**Calculated volume per atom and density of crystals that contain cobalt**

Below are 8 crystals that contain cobalt with their volume per atom and density, as calculated using VASP with SOGGA11. The mean atomic mass is not a calculated result. It follows directly from the formula.

```
crystal            volume per atom (Å³)  mean atomic mass (u)  density (g/cm³)
Co3Pt2 (P-3m1)                    13.28                 113.4            14.18
CoPtO2 (R-3m)                     10.16                  71.5            11.69
CoPd2W2Si4 (P3m1)                 15.57                  83.5             8.91
CoNi2W2Si4 (P3m1)                 14.57                  72.9             8.31
CoGe2 (fluorite)                  15.45                  68.1             7.31
Co2SiGe3 (Pn-3m)                  14.93                  60.6             6.75
Co2Si3Ge (Pn-3m)                  13.71                  45.8             5.55
CoSi2 (fluorite)                  13.09                  38.4             4.87
```

Where density is higher, mean atomic mass is usually higher too. Against the tendency, CoPtO2 shows a higher density than CoPd2W2Si4 (11.69 g/cm³ vs. 8.91 g/cm³), while its mean atomic mass is lower (71.5 u vs. 83.5 u). Compared with CoPtO2, CoPd2W2Si4 has heavier atoms, yet it is less dense. The larger volume per atom, 15.57 Å³ against 10.16 Å³, accounts for this. The highest density in the table belongs to Co3Pt2 (14.18 g/cm³), the lowest to CoSi2 (4.87 g/cm³).